### Crystals of space group Pmmm that contain boron: computed entropy at 298 K, Poisson's ratio and density

The table lists the entropy at 298 K, Poisson's ratio and density of 9 crystals of space group Pmmm that contain boron, which we calculate with PET-OMAD-S in UPET 0.3.1.

```
crystal  entropy at 298 K (J/(K·mol of atoms))  Poisson's ratio  density (g/cm³)
HfAlB4                                   13.97             0.23            7.506
HfNbB4                                   14.09             0.18            9.280
HfTaB4                                   15.40             0.18           11.945
MgScB4                                   11.45             0.14            3.232
YZrB4                                    13.47             0.14            5.679
HfTiB4                                   12.31             0.14            8.187
YScB4                                    13.39             0.14            4.510
ScHfB4                                   13.18             0.13            7.557
MgTiB4                                   10.44             0.11            3.609
```

In most cases a higher entropy at 298 K comes with a higher density. A case that does not fit is the comparison of YZrB4 (entropy at 298 K 13.47 J/(K·mol of atoms), density 5.679 g/cm³) with HfTiB4 (entropy at 298 K 12.31 J/(K·mol of atoms), density 8.187 g/cm³), where the higher entropy at 298 K is accompanied by a lower density.